Density of states near the Fermi level, maximum atomic spin moment and Fermi velocity of crystals of three elements

Below are the density of states near the Fermi level, maximum atomic spin moment and Fermi velocity for 9 crystals of three elements. I computed every value with RPBE in Quantum ESPRESSO 7.5. Geometries: relaxed earlier with PBEsol, then kept fixed for these calculations.

```
crystal  structure  DOS within 0.2 eV of the Fermi level (states/eV per atom)  max. spin moment of an atom (μB)  mean Fermi velocity (×10⁵ m/s)
GaCuO2        P3m1                                                       0.40                             0.121                            1.38
NbVC2        P-6m2                                                       0.75                             0.396                            3.00
Ni2PdPt       Pmmm                                                       1.46                             0.790                            2.60
CoNiCu2       P4mm                                                       0.69                             1.705                            3.47
NaVS2         R-3m                                                       1.04                             1.729                            0.78
NaVSe2        R-3m                                                       1.08                             1.870                            0.90
FeCoPd        P3m1                                                       1.17                             2.762                            2.43
FeCoPt        Imm2                                                       1.06                             2.791                            2.85
Fe2PdPt       Pmmm                                                       0.63                             2.971                            4.53
```

I checked whether the Fermi velocity tracks the maximum atomic spin moment, and in this set it does not in any clear way.